**Computed elastic constant C12, elastic constant C44 and volume per atom for crystals of space group R-3**

We calculated the elastic constant C12, elastic constant C44 and volume per atom of 18 crystals of space group R-3 with PET-OMat-S in UPET 0.3.1. The table collects the results.

| crystal | C12 (GPa) | C44 (GPa) | volume per atom (Å³) |
|---|---|---|---|
| MgSiO3 | 137.33 | 93 | 9.1 |
| AlNiO3 | 155.43 | 24 | 9.3 |
| Li2TaAsO6 | 52.64 | 135 | 9.9 |
| MgTiO3 | 130.63 | 74 | 10.5 |
| FeAgC2O6 | 60.57 | 17 | 11.3 |
| HfNiO3 | 153.86 | 77 | 11.5 |
| La2AlNiO6 | 147.79 | 1 | 11.6 |
| Ba2NiB6O12 | 40.57 | 19 | 11.8 |
| KSbN2O8 | 25.84 | 30 | 12.3 |
| Ba2Zr2Ge3O12 | 126.93 | 49 | 12.8 |
| ZnPtF6 | 5.20 | 36 | 13.2 |
| Al10CoMo | 64.95 | 60 | 15.1 |
| TiTa6 | 152.27 | 29 | 18.1 |
| ScAlCl6 | 0.18 | 32 | 23.3 |
| VTlO3 | −2.65 | 3 | 25.0 |
| VInO3 | 6.55 | 8 | 25.4 |
| TlMo6Te8 | 26.01 | 22 | 26.2 |
| RbAgC2N2 | 4.67 | 3 | 27.8 |

In the table, the largest volume per atom belongs to RbAgC2N2 (27.8 Å³) and the smallest volume per atom to MgSiO3 (9.1 Å³). The crystals with a larger volume per atom mostly have a lower elastic constant C12. One exception is TiTa6, whose volume per atom (18.1 Å³) is larger than that of Li2TaAsO6 (9.9 Å³) while its elastic constant C12 (152.27 GPa) is higher than that of Li2TaAsO6 (52.64 GPa). Crystals that contain oxygen (12 in the table) average 13.4 Å³ in volume per atom, the others 20.6 Å³. The volume per atom of La2AlNiO6 (11.6 Å³) is close to that of Ba2NiB6O12 (11.8 Å³), whereas their elastic constant C12 differs clearly, at 147.79 GPa and 40.57 GPa.